This table gives calculated values, not measured ones: the minimum direct gap, effective electron mass and mean nearest-neighbour distance of 6 crystals of space group R-3m, obtained with PBE+D3 in SIESTA.

```
crystal  minimum direct gap (eV)  electron mass (mₑ)  mean nearest-neighbour distance (Å)
RbLaO2                     3.487                0.68                               2.5982
NaAlO2                     5.003                0.38                               2.0433
KLaO2                      3.824                0.82                               2.5624
KBiO2                      1.649                0.34                               2.5446
LiAlO2                     6.439                0.51                               1.9687
NaLaO2                     4.384                0.45                               2.4902
```

The largest mean nearest-neighbour distance belongs to RbLaO2 (2.5982 Å), the smallest to LiAlO2 (1.9687 Å). Ranking the crystals by mean nearest-neighbour distance and by minimum direct gap gives broadly opposite orders, with a larger mean nearest-neighbour distance usually meaning a smaller minimum direct gap. The tendency does not hold between RbLaO2 and KBiO2: the mean nearest-neighbour distance is 2.5982 Å for RbLaO2 and 2.5446 Å for KBiO2, but the minimum direct gap is 3.487 eV for RbLaO2 and 1.649 eV for KBiO2, so RbLaO2 has the larger minimum direct gap. In the series NaLaO2 2.4902 Å, KLaO2 2.5624 Å, RbLaO2 2.5982 Å, one element moves down its group from entry to entry, and the mean nearest-neighbour distance increases every time.